**Crystals of space group P4/mmm that contain copper and their calculated density and lattice parameter a**

Listed here are 6 crystals of space group P4/mmm that contain copper together with their density and lattice parameter a, which were computed with MEAM using LAMMPS 22 Jul 2025. The column of mean atomic masses is taken from the formulas and does not come from the calculations.

| crystal | density (g/cm³) | a (Å) | mean atomic mass (u) |
|---|---|---|---|
| Co7Cu | 8.825 | 2.5101 | 59.51 |
| CoCu3 | 8.848 | 2.5466 | 62.39 |
| NiCu | 8.941 | 2.5199 | 61.12 |
| NiCu5 | 8.948 | 2.5412 | 62.74 |
| Cu3Pd | 10.247 | 3.6437 | 74.26 |
| CuPt | 15.902 | 2.7254 | 129.31 |

The lattice parameter a ranges from 2.5101 Å for Co7Cu up to 3.6437 Å for Cu3Pd. The lattice parameter a and the mean atomic mass tend to rise together: where the lattice parameter a is larger, the mean atomic mass is mostly higher too. CoCu3 and NiCu5 go against this: CoCu3 has the larger lattice parameter a of the two (2.5466 Å against 2.5412 Å), yet its mean atomic mass is lower (62.39 u against 62.74 u).